The table lists the lattice parameter a and bulk modulus of 13 crystals with the zinc-blende structure, calculated with WC in GPAW 26.7.0.

| crystal | a (Å) | bulk modulus (GPa) |
|---|---|---|
| TaC | 4.7980 | 236 |
| TiC | 4.6888 | 174 |
| BP | 4.5241 | 170 |
| ScN | 4.8389 | 149 |
| AlP | 5.4728 | 87 |
| SiGe | 5.5558 | 82 |
| InP | 5.8747 | 68 |
| InAs | 6.0800 | 57 |
| CdSe | 6.0759 | 53 |
| GeSn | 6.1135 | 53 |
| ZnTe | 6.0577 | 51 |
| HgTe | 6.5180 | 42 |
| MgTe | 6.4391 | 36 |

The bulk modulus ranges from 36 GPa for MgTe to 236 GPa for TaC. A larger lattice parameter a tends to go with a lower bulk modulus.

Compare TaC with BP: TaC has the larger lattice parameter a (4.7980 Å versus 4.5241 Å) but the higher bulk modulus (236 GPa versus 170 GPa). InAs and ZnTe also break the tendency: InAs has the larger lattice parameter a (6.0800 Å against 6.0577 Å), yet its bulk modulus is higher than that of ZnTe (57 GPa against 51 GPa).